Table: mean nearest-neighbour distance, degree of spin polarisation near the Fermi level and maximum atomic spin moment of crystals of two elements

The table below lists the mean nearest-neighbour distance, degree of spin polarisation near the Fermi level and maximum atomic spin moment of 8 crystals of two elements, all calculated with rev-vdW-DF2 in VASP 6.6.1.

```
crystal             mean nearest-neighbour distance (Å)  degree of spin polarisation (%)  max. spin moment of an atom (μB)
MnCo3 (Cu3Au type)                               2.4449                             34.7                               2.2
FePt3 (Cu3Au type)                               2.7487                             38.2                               3.2
FeNi (WC type)                                   2.4887                             46.1                               2.4
CrTe2 (P-3m1)                                    2.6835                             48.9                               2.7
FeNi2 (I4/mmm)                                   2.4811                             54.1                               2.5
FeCo3 (Cu3Au type)                               2.4829                             56.2                               2.5
FeNi3 (Cu3Au type)                               2.4851                             61.1                               2.8
VCl3 (R-3)                                       2.3676                            100.0                               1.8
```

FePt3 came out with the largest mean nearest-neighbour distance (2.7487 Å), while VCl3 had the smallest mean nearest-neighbour distance (2.3676 Å). A larger mean nearest-neighbour distance tended to go with a larger maximum atomic spin moment in this table. Against this tendency, the maximum atomic spin moment of FeNi (2.4 μB) was smaller than that of FeNi2 (2.5 μB), even though FeNi had the larger mean nearest-neighbour distance (2.4887 Å against 2.4811 Å).